**Table of density, bulk modulus and Young's modulus for crystals of space group I-4m2**

Calculations with PBEsol, performed in CP2K, provide the density, bulk modulus and Young's modulus of the 8 crystals of space group I-4m2 shown below.

| crystal | density (g/cm³) | bulk modulus (GPa) | Young's modulus (GPa) |
|---|---|---|---|
| WSiO4 | 7.1 | 225.67 | 223 |
| GaB2PN2 | 4.3 | 210.03 | 367 |
| HfTiSi2S8 | 3.8 | 93.97 | 115 |
| Al2InAsP2 | 3.6 | 72.72 | 98 |
| SiGe9 | 4.8 | 63.95 | 109 |
| CdHg2S3 | 6.6 | 58.15 | 44 |
| Sc2GeTe4 | 5.6 | 52.66 | 82 |
| Li2InSbSe4 | 5.3 | 47.26 | 75 |

As a rule, though with some exceptions, the Young's modulus is higher for crystals whose bulk modulus is higher. Against this tendency, the Young's modulus of WSiO4 is lower than that of GaB2PN2, 223 GPa as opposed to 367 GPa, even though WSiO4 has the higher bulk modulus of the two (225.67 GPa as opposed to 210.03 GPa). The highest Young's modulus belongs to GaB2PN2 (367 GPa), the lowest to CdHg2S3 (44 GPa).